This table holds Poisson's ratio, lattice parameter a and band gap for 12 crystals with the half-Heusler structure that contain phosphorus. The values come from PBEsol calculations in VASP 6.6.1.

```
crystal,Poisson's ratio,a (Å),band gap (eV)
NaSrP,0.266,6.98,1.57
YPtP,0.417,6.22,0.00
NaZnP,0.340,6.05,0.62
ScPdP,0.350,5.93,0.61
HfRhP,0.350,5.89,1.01
TaRuP,0.357,5.80,0.48
MnPtP,0.479,5.78,0.00
MgNiP,0.344,5.55,0.00
NbFeP,0.288,5.50,0.47
TiCoP,0.267,5.39,1.40
VNiP,0.400,5.38,0.00
VFeP,0.283,5.28,0.28
```

As a rule, a higher Poisson's ratio goes with a smaller band gap in this table. HfRhP runs against this: its Poisson's ratio is higher than that of VFeP (0.350 against 0.283), but its band gap is larger (1.01 eV against 0.28 eV). Likewise, TaRuP has a higher Poisson's ratio than MgNiP (0.357 against 0.344), while its band gap is larger: 0.48 eV against 0.00 eV. HfRhP (0.350) and MgNiP (0.344) nearly match in Poisson's ratio. In band gap they differ clearly, 1.01 eV against 0.00 eV.